The table below lists the volume per atom and density of 7 crystals of space group P3m1, calculated with PBEsol in Quantum ESPRESSO. The mean atomic mass column does not come from the calculations but from the chemical formula.

```
crystal     volume per atom (Å³)  density (g/cm³)  mean atomic mass (u)
Zr2TaSi3C6                12.750              5.6                  43.3
Pt5Rh2Ru7                 13.981             16.0                 134.9
Ag5Au4Sn3                 18.535             12.6                 140.3
Hg6Te5Se                  33.812              7.9                 160.0
Y3Al2InN6                 14.928              4.8                  43.3
Zn3SnO4                   13.198              6.0                  47.4
ZnCuO2                    11.482              5.8                  40.2
```

Of all the crystals here, Hg6Te5Se has the largest volume per atom (33.812 Å³), while ZnCuO2 has the smallest (11.482 Å³). As a rule, a higher mean atomic mass goes with a larger volume per atom in this table, with some exceptions. Zn3SnO4 and Y3Al2InN6 go against this. The mean atomic mass of Zn3SnO4 is higher (47.4 u against 43.3 u), but its volume per atom is smaller than that of Y3Al2InN6 (13.198 Å³ against 14.928 Å³).